The table lists the density of states near the Fermi level and change in volume per atom of 9 point defects in crystals that contain germanium, calculated with PBEsol in VASP 6.6.1.

| crystal | crystal structure | defect | DOS within 0.4 eV of the Fermi level (states/eV per atom) | change in volume (%) |
|---|---|---|---|---|
| SiGeSn2 | P3m1 | 25% Ga | 0.188 | 0.61 |
| Si7Ge4C3 | Imm2 | 7.14% Ga | 0.125 | 0.56 |
| SiGe5Sn2 | P3m1 | 20% P | 0.343 | -0.93 |
| Si5Ge2C3 | R3m | 16.7% B | 0.215 | 2.81 |
| Ti2SiGe | P2_1/m | Ta-doped, cell of 32 atoms | 0.454 | 0.19 |
| Si2GeC | P3m1 | B-doped, cell of 36 atoms | 0.197 | 0.78 |
| Si4GeSn2C5 | Pm | Al-doped, cell of 24 atoms | 0.082 | -2.74 |
| Ni5Pt3Si2Ge2 | P3m1 | 11.1% Zn | 0.380 | 1.62 |
| Si3GeC2 | I-4m2 | Ga-doped, cell of 30 atoms | 0.182 | 1.03 |

No clear relation between the density of states near the Fermi level and the change in volume per atom can be seen in this table. Separating the 3 crystals that contain tin from the others gives mean changes in volume per atom of -1.02 % and 1.17 %, respectively. The largest change in volume per atom in the table is that of Si5Ge2C3 with 16.7% B, 2.81 %, and the smallest is that of Al-doped Si4GeSn2C5, -2.74 %.